**Summary of maximum zone-centre phonon frequency without LO shift and lattice parameter c for crystals with the wurtzite structure that contain selenium**

Calculations with PBEsol, carried out in VASP, provide the maximum zone-centre phonon frequency without LO shift and lattice parameter c of the 7 crystals with the wurtzite structure that contain selenium listed below.

```
crystal  max. phonon at Γ, no LO shift (cm⁻¹)   c (Å)
HgSe                                    175.4  7.1041
CdSe                                    184.8  7.0300
ZnSe                                    214.2  6.5390
CuSe                                    233.7  6.5655
NiSe                                    286.3  6.5566
MgSe                                    289.1  6.7823
BeSe                                    562.7  5.9713
```

At 562.7 cm⁻¹, the maximum zone-centre phonon frequency without LO shift of BeSe is the highest in this set. That of HgSe, at 175.4 cm⁻¹, is the lowest. The data indicate that lattice parameter c and maximum zone-centre phonon frequency without LO shift tend to move in opposite directions. A larger lattice parameter c is mostly accompanied by a lower maximum zone-centre phonon frequency without LO shift. The tendency is not followed by MgSe and ZnSe. Here MgSe has the larger lattice parameter c, 6.7823 Å compared with 6.5390 Å, while its maximum zone-centre phonon frequency without LO shift of 289.1 cm⁻¹ is higher than the value of 214.2 cm⁻¹ for ZnSe.